Comparison of mean nearest-neighbour distance and surface energy across films that contain ruthenium

All 9 films that contain ruthenium in the table were calculated in UPET 0.3.1 with PET-OMAD-S, and the mean nearest-neighbour distance and surface energy given are the resulting values.

```
crystal,crystal structure,film,mean nearest-neighbour distance (Å),surface energy (J/m²)
IrRu3(100),Imm2,6.8 Å,2.5732,3.63
IrRu2(001),C2/m,18.7 Å,2.6091,3.27
IrRu(11-20),R-3m,9.5 Å,2.5980,3.26
TiRu(110),CsCl type,8.7 Å,2.5734,2.62
TiAlRu2(110),Heusler,4.3 Å,2.4794,2.54
Ti3Ta3Cu2Ru4(10-10),P-3m1,11.4 Å,2.5621,2.30
GaRu2P(100),P2_1,9.5 Å,2.3262,2.22
RuO2(110),Pa-3,6.8 Å,1.8909,1.91
NbAl2Ru(100),I-4m2,3.9 Å,2.5213,1.73
```

The surface energy is highest for IrRu3(100) and lowest for NbAl2Ru(100), at 3.63 J/m² and 1.73 J/m² respectively. Crystals with a higher surface energy mostly show a larger mean nearest-neighbour distance as well, with some exceptions. One exception is IrRu3(100) against IrRu(11-20): IrRu3(100) has the higher surface energy (3.63 J/m² against 3.26 J/m²), yet its mean nearest-neighbour distance is smaller, at 2.5732 Å compared with 2.5980 Å. The 3 crystals that contain iridium have a mean surface energy of 3.39 J/m², compared with 2.22 J/m² for the rest.